### Computed band gap, Debye temperature and shear modulus for a set of crystals that contain calcium

We calculated the band gap, Debye temperature and shear modulus of 16 crystals that contain calcium with r2SCAN, using the unnamed plane-wave code, and collect the results in the table below.

| crystal | structure | band gap (eV) | elastic Debye temperature (K) | shear modulus (GPa) |
|---|---|---|---|---|
| Cs3Rb2Ca2As3 | Imm2 | 0.6 | 172.1 | 11.7 |
| CaAg | CsCl type | 0.0 | 210.2 | 16.7 |
| BaSr2CaSb2O | I4mm | 1.3 | 238.3 | 24.0 |
| BaSrCa2Sb2O | Imm2 | 1.1 | 250.8 | 24.9 |
| Ca2Mg4Te5S | C2/m | 1.6 | 281.8 | 28.4 |
| Ca3GeS | Imma | 0.9 | 286.1 | 18.1 |
| BaCaW2O8 | I-4 | 4.8 | 290.1 | 28.6 |
| CaWO4 | I4_1/amd | 4.9 | 319.2 | 29.5 |
| Ca6SiBiN2 | Fm-3m | 0.0 | 413.4 | 47.1 |
| Ca6SiSnN2 | Fm-3m | 0.0 | 420.7 | 39.7 |
| CaLa2MnO6 | R-3 | 3.1 | 427.3 | 54.2 |
| BaCaHf2O6 | P4/mmm | 4.2 | 494.2 | 96.6 |
| Ca2ScBiO6 | R-3 | 2.9 | 504.8 | 70.2 |
| CaCoNiSi2 | I-4m2 | 0.0 | 509.9 | 68.7 |
| CaAl2 | cubic Laves | 0.0 | 518.1 | 46.8 |
| SrCaTi2O6 | Fm-3m | 2.3 | 747.4 | 119.7 |

With a shear modulus of 119.7 GPa, SrCaTi2O6 stands at the upper end of the range, while Cs3Rb2Ca2As3, at 11.7 GPa, marks the lower end. In general, the Debye temperature increases with the shear modulus, so that a higher shear modulus mostly goes along with a higher Debye temperature. This trend is not without exceptions. BaCaHf2O6 has a higher shear modulus than CaAl2 (96.6 GPa against 46.8 GPa), yet its Debye temperature is lower (494.2 K against 518.1 K).